Computed maximum gap near the Fermi level and maximum atomic spin moment across point defects in crystals that contain aluminium

I run PBE calculations in CP2K for 11 point defects in crystals that contain aluminium, and the table shows the resulting maximum gap near the Fermi level and maximum atomic spin moment. The geometries are those relaxed with r2SCAN, a separate step with another method.

```json
[
  {"crystal": "NbAlO4", "crystal structure": "Pbcn", "defect": "N-doped, cell of 48 atoms", "max. gap near the Fermi level (eV)": 1.17, "max. spin moment of an atom (μB)": 0.877},
  {"crystal": "LaYAl2O6", "crystal structure": "R32", "defect": "Zr-doped, cell of 40 atoms", "max. gap near the Fermi level (eV)": 3.90, "max. spin moment of an atom (μB)": 0.926},
  {"crystal": "LaAlO3", "crystal structure": "I4/mcm", "defect": "Al vacancy, cell of 39 atoms", "max. gap near the Fermi level (eV)": 3.36, "max. spin moment of an atom (μB)": 0.260},
  {"crystal": "Al2SiO5", "crystal structure": "Pnma", "defect": "Cr-doped, cell of 32 atoms", "max. gap near the Fermi level (eV)": 1.45, "max. spin moment of an atom (μB)": 1.909},
  {"crystal": "YAlO3", "crystal structure": "R32", "defect": "25% Ti", "max. gap near the Fermi level (eV)": 2.57, "max. spin moment of an atom (μB)": 0.910},
  {"crystal": "LuAl3O6", "crystal structure": "R3", "defect": "Al vacancy (site 1 of 3), cell of 39 atoms", "max. gap near the Fermi level (eV)": 4.73, "max. spin moment of an atom (μB)": 0.545},
  {"crystal": "ScAl2BiO6", "crystal structure": "R3", "defect": "Ge-doped, cell of 40 atoms", "max. gap near the Fermi level (eV)": 1.47, "max. spin moment of an atom (μB)": 0.477},
  {"crystal": "Li3AlH6", "crystal structure": "R-3", "defect": "Ge-doped, cell of 40 atoms", "max. gap near the Fermi level (eV)": 1.85, "max. spin moment of an atom (μB)": 0.074},
  {"crystal": "YSc3Al2N6", "crystal structure": "Cm", "defect": "16.7% C", "max. gap near the Fermi level (eV)": 1.40, "max. spin moment of an atom (μB)": 0.686},
  {"crystal": "Mg2Al3GaO8", "crystal structure": "R-3m", "defect": "Al vacancy, cell of 27 atoms", "max. gap near the Fermi level (eV)": 3.59, "max. spin moment of an atom (μB)": 0.575},
  {"crystal": "YScAl4N6", "crystal structure": "Cm", "defect": "C-doped, cell of 36 atoms", "max. gap near the Fermi level (eV)": 1.51, "max. spin moment of an atom (μB)": 0.673}
]
```

Cr-doped Al2SiO5 has the largest maximum atomic spin moment in the table, 1.909 μB, and Ge-doped Li3AlH6 the smallest, 0.074 μB. Between the maximum atomic spin moment and the maximum gap near the Fermi level, this table shows no clear relation.